The effective hole mass, band gap and effective electron mass reported here for 7 crystals that contain silicon are calculated values. They were obtained with ABINIT 10.8.3, using RPBE. The geometries were not relaxed in these calculations but had been optimized earlier with PBE.

```json
[
  {"crystal": "ZnSiN2 (P3m1)", "hole mass (mₑ)": 0.64, "band gap (eV)": 0.7, "electron mass (mₑ)": 0.2},
  {"crystal": "Si7GeC8 (P3m1)", "hole mass (mₑ)": 0.61, "band gap (eV)": 1.9, "electron mass (mₑ)": 0.3},
  {"crystal": "ZrSi7C8 (P3m1)", "hole mass (mₑ)": 0.32, "band gap (eV)": 0.7, "electron mass (mₑ)": 0.3},
  {"crystal": "SiC (P3m1)", "hole mass (mₑ)": 0.56, "band gap (eV)": 1.8, "electron mass (mₑ)": 0.4},
  {"crystal": "MgSiP2 (I-42d)", "hole mass (mₑ)": 0.35, "band gap (eV)": 1.5, "electron mass (mₑ)": 0.4},
  {"crystal": "HfSi7C8 (P3m1)", "hole mass (mₑ)": 0.83, "band gap (eV)": 1.0, "electron mass (mₑ)": 0.5},
  {"crystal": "Zr3Si5C8 (P3m1)", "hole mass (mₑ)": 0.37, "band gap (eV)": 0.9, "electron mass (mₑ)": 0.9}
]
```

Within this set, the effective electron masses and band gaps show no evident correlation.